## Calculated substitution energy and distance to the site's neighbours of silicon-doped crystals

For 16 silicon-doped crystals, the substitution energy and distance to the site's neighbours were computed with PET-OMAD-S using UPET 0.3.1, and the results are given in the table.

| crystal | crystal structure | defect | substitution energy (eV) | mean distance to neighbours (Å) |
|---|---|---|---|---|
| Al2O3 | C2/m | Si-doped, cell of 30 atoms | 2.5 | 1.8295 |
| InAlSb2 | R3m | Si-doped, cell of 28 atoms | 1.0 | 2.5099 |
| HfTiGa4 | I-4m2 | Si-doped, cell of 24 atoms | 0.0 | 2.8251 |
| AlGa2N3 | R3 | Si-doped, cell of 48 atoms | -1.3 | 1.7904 |
| Sc2GaInN4 | P3m1 | Si-doped, cell of 32 atoms | -1.1 | 1.8322 |
| Al2Ga3SbAs4 | R3m | Si-doped, cell of 30 atoms | 0.8 | 2.4162 |
| Sc5InN6 | C2/m | Si-doped, cell of 24 atoms | 6.4 | 2.4575 |
| Al3Ga5As8 | P3m1 | Si-doped, cell of 48 atoms | 0.7 | 2.3948 |
| Al2Ga2AsPN2 | P2 | Si-doped, cell of 32 atoms | 1.7 | 2.3859 |
| GaAlP2 | P-4m2 | Si-doped, cell of 32 atoms | 0.4 | 2.2824 |
| AlGaSbAs | R3m | Si-doped, +0.8% biaxial strain in the (0001) plane, cell of 28 atoms | 1.3 | 2.4693 |
| GaInP2 | R3m | Si-doped, +1.5% biaxial strain in the (0001) plane, cell of 28 atoms | 1.2 | 2.4874 |
| Ga2Cu | P4/mmm | Si-doped, cell of 24 atoms | 0.4 | 2.6260 |
| Hf2Ti2CN3 | P4/mmm | Si-doped, cell of 32 atoms | 3.2 | 2.3754 |
| Ge | Ia-3 | Si-doped, cell of 32 atoms | 0.2 | 2.4251 |
| CaCuP | P6_3/mmc | Si-doped, cell of 24 atoms | 1.7 | 2.3126 |

Among these crystals, Si-doped Sc5InN6 shows the highest substitution energy (6.4 eV), while Si-doped AlGa2N3 shows the lowest (-1.3 eV). For the crystals listed, the distance to the site's neighbours varies without any clear dependence on the substitution energy.

The defects are neutral, and their energies refer to atoms exchanged with the pure elements.